This table lists mean nearest-neighbour distance, density of states near the Fermi level and work function for 8 films with (100) faces. All values were calculated with PBE in the unnamed code.

| crystal | crystal structure | film | mean nearest-neighbour distance (Å) | DOS within 0.2 eV of the Fermi level (states/eV per atom) | work function (eV) |
|---|---|---|---|---|---|
| Ti2SeS(100) | Imm2 | 5.0 Å | 2.47 | 0.903 | 3.916 |
| WO2(100) | rutile | 5.0 Å | 1.95 | 0.543 | 6.181 |
| NiGe(100) | Pnma | 13.5 Å | 2.37 | 0.482 | 4.587 |
| TiRuO4(100) | P-42_1m | 7.0 Å | 1.87 | 0.783 | 6.332 |
| TiNb3N4(100) | Imm2 | 7.4 Å | 2.11 | 0.600 | 3.976 |
| IrRu2(100) | Immm | 8.1 Å | 2.58 | 1.427 | 4.451 |
| Ta3NbWC5(100) | – | 9 Å, W at the surface | 2.09 | 0.415 | 4.745 |
| Nb2CN(100) | Imm2 | 9.0 Å | 2.15 | 0.628 | 3.933 |

The mean nearest-neighbour distance ranges from 1.87 Å for TiRuO4(100) to 2.58 Å for IrRu2(100). Crystals with a larger work function mostly have a smaller mean nearest-neighbour distance. NiGe(100) and TiNb3N4(100) are one exception to this. The work function of NiGe(100) is larger (4.587 eV against 3.976 eV). Its mean nearest-neighbour distance is larger (2.37 Å against 2.11 Å).